12 point defects in crystals that contain magnesium listed. Their maximum gap near the Fermi level, change in volume per atom, substitution energy and distance to the site's neighbours were calculated with PBEsol, run in VASP.

```
crystal     crystal structure                      defect  max. gap near the Fermi level (eV)  change in volume (%)  substitution energy (eV)  mean distance to neighbours (Å)
Mg3ZnO4                  C2/m  Au-doped, cell of 32 atoms                               0.900                 2.914                     4.793                           2.2897
Mg4ZnO5                  R-3m   F-doped, cell of 40 atoms                               2.741                 2.013                     1.379                           2.2373
MgZn5O6                  P3m1   F-doped, cell of 36 atoms                               0.597                 1.790                     0.283                           2.1845
MgSe                 wurtzite  Te-doped, cell of 36 atoms                               2.422                 1.374                     0.911                           2.7434
MgZnSeS                  P3m1  Te-doped, cell of 36 atoms                               1.822                 1.334                     0.707                           2.6388
MgAl2S4                  Pnma  Hg-doped, cell of 28 atoms                               2.436                 0.955                     3.863                           2.4909
Li2Mg2BiAs              P-4m2  Cd-doped, cell of 24 atoms                               0.356                 0.369                     0.696                           3.0485
MgO                  wurtzite  Fe-doped, cell of 36 atoms                               1.694                 0.233                     4.083                           1.9966
MgZnO2                     C2  Al-doped, cell of 36 atoms                               1.720                 0.121                    -2.536                           1.8057
MgCdTe2                 P-4m2  Li-doped, cell of 32 atoms                               1.464                -0.889                     0.961                           2.7071
Mg2ZrO4                  Imma  Ti-doped, cell of 28 atoms                               3.074                -2.356                     0.672                           1.9854
MgZnTe2                  P3m1   N-doped, cell of 36 atoms                               1.388                -4.993                     1.323                           1.9932
```

Checked distance to the site's neighbours against maximum gap near the Fermi level. No clear relation in this set. Maximum gap near the Fermi level runs from 0.356 eV for Cd-doped Li2Mg2BiAs up to 3.074 eV for Ti-doped Mg2ZrO4.

The defects are neutral. Their energies are for atoms exchanged with the pure elements.